Ran 12 point defects in crystals that contain oxygen in VASP with PBEsol. The table lists the resulting maximum gap near the Fermi level, distance to the site's neighbours and maximum atomic spin moment.

```
crystal,crystal structure,defect,max. gap near the Fermi level (eV),mean distance to neighbours (Å),max. spin moment of an atom (μB)
BiFeO3,R3c,"Mg-doped, cell of 30 atoms",0.3,2.1813,3.61
Mg2SiSnO6,R3,"Fe-doped, cell of 40 atoms",1.2,1.8957,1.73
Mg3ZnO4,C2/m,"Cu-doped, cell of 32 atoms",2.1,2.1357,0.59
LiNbO3,R3c,"Zn-doped, cell of 40 atoms",2.8,2.0248,0.50
ZrTiPb2O6,Amm2,8.33% N,1.7,2.1457,0.45
SiO2,C222_1,12.5% As,2.2,2.3388,0.40
Zr2HfTiO8,P2,4.17% As,1.3,2.5545,0.32
Sc2BiClO4,P4/mmm,6.25% P,1.0,2.4185,0.26
Sc3InO6,Cm,16.7% Zn,3.3,2.1779,0.19
MgAlInO4,R3m,"Zn-doped, cell of 28 atoms",2.2,1.9969,0.19
Ga2O3,C2/m,12.5% Hg,1.3,2.1246,0.17
GaInO3,R3c,12.5% Cd,1.5,2.2587,0.10
```

The maximum atomic spin moment of Mg-doped BiFeO3 is the largest here, 3.61 μB. That of GaInO3 with 12.5% Cd is the smallest, 0.10 μB. No clear link between maximum atomic spin moment and maximum gap near the Fermi level in this table.